## Computed effective electron mass, effective hole mass and electronic permittivity for a set of crystals of three elements

In the table, 9 crystals of three elements are listed together with their effective electron mass, effective hole mass and electronic permittivity, obtained from AM05 calculations performed in VASP. Prior to these calculations, the structures had been relaxed using PBEsol.

```
crystal          structure  electron mass (mₑ)  hole mass (mₑ)  electronic relative permittivity
Al2BN3              P6_3mc                 0.5             0.8                               4.8
Mg3Zn2O5              R-3m                 0.3             1.2                               3.9
BaCa2S3              P-3m1                 0.4             0.5                               5.3
Al2GaN3             P6_3mc                 0.3             0.8                               4.9
Al2AsP                 R3m                 0.3             0.3                               8.8
HfPtGe        half-Heusler                 1.0             0.3                              16.7
TaSbO5                  Pm                 0.5             2.0                               4.7
Al2InN3             P6_3mc                 0.2             0.7                               5.6
YAlO3     cubic perovskite                 0.4             0.7                               4.7
```

When the crystals are compared in pairs, the one with the larger effective hole mass usually has the lower electronic permittivity. This does not hold for Al2GaN3 compared with YAlO3. With a larger effective hole mass, 0.8 mₑ versus 0.7 mₑ, Al2GaN3 nonetheless has a higher electronic permittivity, 4.9 versus 4.7. Of the crystals listed, HfPtGe has the highest electronic permittivity, 16.7, and Mg3Zn2O5 has the lowest electronic permittivity, 3.9.